**Table of Debye temperature and elastic constant C13 for crystals of space group P4/mmm that contain oxygen**

The following 18 crystals of space group P4/mmm that contain oxygen were calculated with CHGNet 0.3.0. The program was the chgnet package. The table shows their Debye temperature and elastic constant C13.

```
crystal     elastic Debye temperature (K)  C13 (GPa)
La2AlRuO6                          350.62      145.0
CdCoO2                             339.46      134.3
LaHf2CuO6                          327.30      131.8
SrTiAl2O6                          693.13      128.9
Ca2VGeO6                           585.86      127.8
La3Al2FeO9                         540.58      121.8
Ca2TiGeO6                          696.72      119.3
CdCuO2                             326.81      104.4
VPbNO2                             422.11      103.3
Sr3HfSn2O9                         459.76       94.5
Ba2VNiO6                           406.86       88.0
Sr3HfNb2O9                         407.97       83.9
SrCoCO2                            466.91       73.3
Ba2NbBiO6                          304.27       62.0
BaSnSO2                            320.27       54.7
SrCuO2                             425.54       51.5
Re2MoO9                            546.39       41.1
MoTe2O9                            613.95       16.1
```

The Debye temperature spans a range from 304.27 K for Ba2NbBiO6 to 696.72 K for Ca2TiGeO6. No clear connection between the elastic constant C13 and the Debye temperature can be seen here.